For 9 crystals of space group P-6, this entry gives density, volume per atom and band gap as obtained from LDA calculations in CP2K 2026.2. The mean atomic mass is not a calculated result. It follows from the chemical formula.

```
crystal	density (g/cm³)	volume per atom (Å³)	band gap (eV)	mean atomic mass (u)
Si4GeC7	2.9	12.992	0.24	22.42
LaYH6O6	4.4	8.800	3.85	23.56
Si4SnC7	3.3	13.275	0.17	26.26
Si3Ge3N8	4.5	11.028	3.75	29.59
Zr3Si3P8	3.9	18.401	0.00	43.27
V3Ga3P8	3.8	19.226	0.00	43.56
Ni6Si2Ge	8.3	10.638	0.00	53.44
Ca3Ag3As2P	5.9	19.551	0.00	69.41
Ca3Ag3Bi2P	7.3	22.534	0.00	99.20
```

- Ca3Ag3Bi2P shows the largest volume per atom in the table (22.534 Å³), while LaYH6O6 shows the smallest (8.800 Å³).
- The band gap and the volume per atom mostly move in opposite directions in this table.
- Against the trend, Si4SnC7 combines a larger band gap than Ni6Si2Ge (0.17 eV versus 0.00 eV) with a larger volume per atom (13.275 Å³ versus 10.638 Å³).
- A mean volume per atom of 19.928 Å³ holds for the 4 crystals that contain phosphorus. For the remaining crystals it is 11.347 Å³.